Here we have 18 crystals of space group P4/mmm, and the table gives their minimum optical phonon frequency, longitudinal speed of sound and maximum zone-centre phonon frequency without LO shift as we calculate them with MACE-MPA-0 in MACE 0.3.16.

| crystal | min. optical phonon at Γ (cm⁻¹) | longitudinal speed of sound (km/s) | max. phonon at Γ, no LO shift (cm⁻¹) |
|---|---|---|---|
| NaSb | 95.76 | 3.534 | 162.8 |
| Ta2CuW | 87.56 | 4.526 | 164.0 |
| Fe2PdRh | 95.82 | 5.090 | 222.9 |
| Al2CuAg | 46.15 | 4.554 | 230.0 |
| FeCoNiPt | 95.71 | 5.366 | 238.5 |
| Co2RhW | 115.11 | 6.096 | 254.2 |
| TiTaIr2 | 66.16 | 4.874 | 255.4 |
| SrMgS2 | -137.64 | 5.788 | 277.8 |
| TiAl2Co | 172.44 | 7.379 | 330.9 |
| AlNi2Si | 119.53 | 6.199 | 338.7 |
| VCrCN | 89.81 | 8.645 | 430.2 |
| TiAlN2 | 200.64 | 9.568 | 497.0 |
| ZrVCN | 128.99 | 8.473 | 533.5 |
| HfTaB2 | 111.51 | 5.822 | 553.7 |
| HfTi2NbN4 | 82.78 | 7.158 | 562.0 |
| ScNbC2 | 155.10 | 8.804 | 622.6 |
| RbScHf2O6 | -168.82 | 5.972 | 651.8 |
| CsKNb2O6 | -295.37 | 7.365 | 758.1 |

The longitudinal speed of sound runs from 3.534 km/s for NaSb up to 9.568 km/s for TiAlN2. Maximum zone-centre phonon frequency without LO shift and longitudinal speed of sound tend to move together here: a higher maximum zone-centre phonon frequency without LO shift usually comes with a higher longitudinal speed of sound. Compare RbScHf2O6 with VCrCN. With 651.8 cm⁻¹ against 430.2 cm⁻¹, RbScHf2O6 has the higher maximum zone-centre phonon frequency without LO shift, yet its longitudinal speed of sound of 5.972 km/s comes out lower than the 8.645 km/s we find for VCrCN. Among these crystals, 3 contain carbon. Their longitudinal speed of sound averages 8.641 km/s, compared with 5.953 km/s for the others. Look at the phonon frequencies in this table. A negative number here stands for an imaginary frequency, and that tells us the structure is not stable in this form.